**Crystals that contain sulfur and their minimum optical phonon frequency, transverse speed of sound and Poisson's ratio**

The following table gives minimum optical phonon frequency, transverse speed of sound and Poisson's ratio for 14 crystals that contain sulfur. Each value is a calculated one. The method is SevenNet-l3i5, and the program is SevenNet.

| crystal | structure | min. optical phonon at Γ (cm⁻¹) | transverse speed of sound (km/s) | Poisson's ratio |
|---|---|---|---|---|
| SnPbSO2 | P4/mmm | -153.82 | 2.6 | 0.28 |
| Hg4SeS3 | P3m1 | 19.94 | 1.3 | 0.37 |
| Zn2Hg2Se3S | Pm | 20.83 | 1.6 | 0.35 |
| Zn3Cd2Se2S3 | R3m | 26.92 | 2.0 | 0.35 |
| Cd2HgSe2S | I-4m2 | 28.82 | 1.6 | 0.36 |
| Al2TeSeS | Cc | 41.14 | 2.0 | 0.26 |
| AlGaIn2S5O | Cm | 41.74 | 2.2 | 0.35 |
| HfCu2HgS4 | I-42m | 42.45 | 1.5 | 0.39 |
| In4SeS5 | C2 | 42.76 | 1.9 | 0.38 |
| Zn6Te4SeS | P3 | 43.38 | 1.9 | 0.33 |
| Hf2SN2 | P6_3/mmc | 45.59 | 2.5 | 0.33 |
| LiNbS3 | R-3 | 75.95 | 2.2 | 0.31 |
| Hf4SO7 | P1 | 78.68 | 2.5 | 0.30 |
| NbSF2 | P4/mmm | 103.56 | 3.4 | 0.32 |

- Of all crystals here, HfCu2HgS4 has the highest Poisson's ratio, with 0.39. At the other end is Al2TeSeS, with 0.26.
- The Poisson's ratio and the transverse speed of sound tend to move in opposite directions. A higher Poisson's ratio usually goes with a lower transverse speed of sound.
- An exception is Hf2SN2. Its Poisson's ratio of 0.33 is higher than the 0.26 of Al2TeSeS. Its transverse speed of sound of 2.5 km/s is higher than the 2.0 km/s of Al2TeSeS.
- The 4 crystals that contain mercury have a mean Poisson's ratio of 0.37. The others have a mean of 0.32.

Negative values in the phonon table mark imaginary frequencies. Where they occur, the structure is not stable in this form.